For this table I ran VASP 6.6.1 with rev-vdW-DF2 on 11 crystals of space group R3m and took their formation energy and mean nearest-neighbour distance from the output.

```
crystal	formation energy (eV/atom)	mean nearest-neighbour distance (Å)
PbBi2Te4	-0.2488	3.107
MnBi2Te2S2	-0.2918	2.818
Mg3HgTe4	-0.6734	2.808
InGeSbS4	-0.4430	2.609
Mg2PCl	-0.9069	2.470
SiSnAsP	0.0694	2.406
InBSbP	-0.0341	2.248
GaBSbP	0.0121	2.195
AlBSbP	0.0336	2.171
Nb2Si3GeC4	0.0414	1.989
Si6GeC7	0.6344	1.788
```

Si6GeC7 comes out on top in formation energy at 0.6344 eV/atom, while Mg2PCl sits at the bottom with -0.9069 eV/atom. There is a loose tendency for crystals with a higher formation energy to have a smaller mean nearest-neighbour distance. PbBi2Te4 and Mg2PCl don't fit the trend. Although PbBi2Te4 has the higher formation energy (-0.2488 eV/atom versus -0.9069 eV/atom), its mean nearest-neighbour distance is larger: 3.107 Å against 2.470 Å. I see this again for SiSnAsP against GaBSbP. The values of 0.0694 eV/atom and 0.0121 eV/atom make SiSnAsP the one with the higher formation energy, whereas its mean nearest-neighbour distance, at 2.406 Å, is larger than the value for GaBSbP, 2.195 Å. In AlBSbP 0.0336 eV/atom, GaBSbP 0.0121 eV/atom, InBSbP -0.0341 eV/atom, each step down the group gives a smaller value of formation energy.